Crystals that contain sulfur: elastic constant C33, elastic constant C13, bulk modulus and formation energy

For 14 crystals that contain sulfur, the table gives the elastic constant C33, elastic constant C13, bulk modulus and formation energy obtained from SevenNet-l3i5+D3(BJ) calculations in SevenNet. Some of these crystals exist only on paper, and calculations like these do not tell whether all of them can be made.

```
crystal     structure  C33 (GPa)  C13 (GPa)  bulk modulus (GPa)  formation energy (eV/atom)
HfSn3Se6S2       P3m1         29       15.4               33.12                       -0.67
GaInSeS         P-6m2         49       14.4               34.55                       -0.58
HfSnSe3S         P3m1         36       16.2               36.69                       -0.94
Hf2Se3S         P-3m1         46       13.6               37.59                       -1.43
GaInS2         P6_3mc         51       17.2               37.76                       -0.63
Zr2SeS3          P3m1         46       14.9               39.34                       -1.54
Hf4SeS7          P3m1         47       13.9               41.67                       -1.66
Na2Sr2CS          P-6         69       30.0               46.00                       -0.39
CdHgS2           P3m1         84       44.0               57.21                       -0.45
MgCdS2          I-42d         70       51.9               57.55                       -1.09
MgZn3HgS5         R3m        117       47.6               67.54                       -0.84
Zn5TeSe2S2      I-4m2         89       59.2               67.63                       -0.68
RbHf2AlS6      P4/mmm        164       25.8               67.78                       -1.34
GaInS3            R3c         97       36.6               69.85                       -0.63
```

The highest bulk modulus in the table belongs to GaInS3 (69.85 GPa), the lowest to HfSn3Se6S2 (33.12 GPa). Where the elastic constant C33 is higher, the bulk modulus is usually higher too. With an elastic constant C33 of 49 GPa, GaInSeS exceeds Zr2SeS3 (46 GPa) in this respect, yet the bulk modulus of GaInSeS, 34.55 GPa, is lower than that of Zr2SeS3, 39.34 GPa. Another exception is GaInS2 compared with Hf4SeS7. Although the elastic constant C33 of GaInS2 is higher (51 GPa versus 47 GPa), its bulk modulus (37.76 GPa) is lower than that of Hf4SeS7 (41.67 GPa). Averaged over the 7 crystals that contain selenium, the bulk modulus comes to 41.51 GPa. For the others the mean is 57.67 GPa.